For 10 crystals with the Heusler structure, VASP calculations at the PBEsol level give the density of states near the Fermi level, lattice parameter a, Fermi velocity and formation energy shown below.

| crystal | DOS within 0.2 eV of the Fermi level (states/eV per atom) | a (Å) | mean Fermi velocity (×10⁵ m/s) | formation energy (eV/atom) |
|---|---|---|---|---|
| Ni2RuPb | 1.382 | 6.07 | 1.601 | 0.4042 |
| NiPt2Ru | 1.299 | 6.05 | 2.627 | 0.2639 |
| Ni2HgGe | 0.548 | 6.05 | 5.315 | 0.0349 |
| NiCu2Sn | 0.421 | 5.98 | 7.564 | 0.0030 |
| InNi2Ge | 0.393 | 6.04 | 6.102 | -0.0965 |
| Li2AlAg | 0.299 | 6.18 | 10.510 | -0.1476 |
| Cu2PdSn | 0.330 | 6.14 | 9.780 | -0.1629 |
| LuTlCu2 | 0.302 | 6.49 | 8.050 | -0.1960 |
| AlNi2Ag | 0.577 | 5.87 | 5.233 | -0.2127 |
| ScInAg2 | 0.390 | 6.68 | 6.204 | -0.3588 |

- Of all entries, Ni2RuPb has the highest density of states near the Fermi level (1.382 states/eV per atom) and Li2AlAg the lowest (0.299 states/eV per atom).
- As density of states near the Fermi level rises, Fermi velocity mostly falls.
- Compare NiCu2Sn with InNi2Ge. With 0.421 states/eV per atom, NiCu2Sn has the higher density of states near the Fermi level (against 0.393 states/eV per atom), yet its Fermi velocity of 7.564 ×10⁵ m/s is higher than the 6.102 ×10⁵ m/s of InNi2Ge.
- For the 6 crystals that contain nickel, the mean density of states near the Fermi level comes to 0.770 states/eV per atom. The remaining crystals give 0.330 states/eV per atom.